**Crystals that contain gallium compared by elastic constant C11, elastic constant C13 and density**

Below are elastic constant C11, elastic constant C13 and density of 8 crystals that contain gallium. None of the values is measured. They were computed in the unnamed plane-wave code with r2SCAN.

| crystal | structure | C11 (GPa) | C13 (GPa) | density (g/cm³) |
|---|---|---|---|---|
| Lu6AlGaO12 | R-3 | 302 | 131.68 | 8.9 |
| LuAlGa2O6 | R3 | 372 | 109.68 | 7.2 |
| AlGaAg2O4 | R-3m | 285 | 74.82 | 6.8 |
| AlGa3O6 | R3 | 432 | 133.44 | 5.9 |
| GaInSb2 | P-4m2 | 87 | 34.64 | 5.6 |
| GaInP2 | R3m | 137 | 39.55 | 4.5 |
| AlGa5SbP5 | P3m1 | 153 | 32.60 | 4.2 |
| AlGa2P3 | I-4m2 | 173 | 62.79 | 3.5 |

The elastic constant C13 and the density tend to rise together. Crystals with a higher elastic constant C13 mostly have a higher density. AlGa3O6 and LuAlGa2O6 form an exception. AlGa3O6 has a higher elastic constant C13 (133.44 GPa against 109.68 GPa). Its density is lower all the same (5.9 g/cm³ against 7.2 g/cm³). One more case is AlGa2P3 against GaInSb2. For elastic constant C13, AlGa2P3 has 62.79 GPa and GaInSb2 has 34.64 GPa. For density, AlGa2P3 has 3.5 g/cm³ and GaInSb2 has 5.6 g/cm³. AlGa2P3 thus combines the higher elastic constant C13 with the lower density.